# Minimum direct gap and formation energy for a set of crystals that contain molybdenum

Using rev-vdW-DF2 as implemented in Quantum ESPRESSO, the minimum direct gap and formation energy of 8 crystals that contain molybdenum were calculated. The results are shown below. The mean atomic mass is taken from the formula of each crystal, not from the calculations.

```
crystal	minimum direct gap (eV)	formation energy (eV/atom)	mean atomic mass (u)
Mo2SeS3 (P2_1/m)	1.33	-0.947	61
Mo2Se3S (P3m1)	1.15	-0.766	77
Mo4TeSe4S3 (Pm)	1.14	-0.740	77
MoTeS (P6_3mc)	1.33	-0.575	85
W3MoSe6S2 (P3m1)	0.61	-0.674	99
WMoTeSe3 (P-3m1)	1.12	-0.459	107
WMo2Te4Se2 (P3m1)	0.57	-0.323	116
WMoTe3Se (P2_1/m)	0.86	-0.229	124
```

Where the mean atomic mass is higher, the formation energy is mostly higher as well. For W3MoSe6S2 (mean atomic mass 99 u, formation energy −0.674 eV/atom) and MoTeS (mean atomic mass 85 u, formation energy −0.575 eV/atom), the tendency fails: the higher mean atomic mass belongs to W3MoSe6S2, yet its formation energy is lower.